Calculated values of density and minimum optical phonon frequency are tabulated for 16 crystals that contain lithium. The method is MACE-MPA-0 and the program MACE 0.3.16.

| crystal | structure | density (g/cm³) | min. optical phonon at Γ (cm⁻¹) |
|---|---|---|---|
| Li2ZrAlBO6 | R3m | 2.8 | -213.6 |
| Li2CuSb | Heusler | 5.2 | -51.8 |
| Cs2LiInI6 | P4/mmm | 4.2 | -29.7 |
| KLiTe2H2 | Pm | 2.9 | 33.2 |
| LiInTe2 | R3m | 4.7 | 37.0 |
| LiGaAsI | R3m | 4.2 | 43.2 |
| Li6HgCl8 | Fm-3m | 3.0 | 56.0 |
| Li2CdSiSe4 | I-4 | 3.9 | 58.6 |
| NaLiTa2O6 | Pmm2 | 6.4 | 66.2 |
| RbLiTa2O6 | R3m | 6.9 | 67.5 |
| LiMgGa2Ge2 | P3m1 | 4.6 | 74.4 |
| NaLiY2Se4 | C2/m | 4.4 | 75.4 |
| LiBiO3 | C2/m | 6.2 | 85.0 |
| Li8SnPbO8 | Amm2 | 4.2 | 92.7 |
| Li2ZrMoO6 | R3 | 4.4 | 133.3 |
| LiH | P6_3/mmc | 0.7 | 306.9 |

The minimum optical phonon frequency does not follow the density in any evident way in these data.

Where a phonon frequency is listed as negative, the frequency is in fact imaginary. It follows that the structure cannot be stable in this form.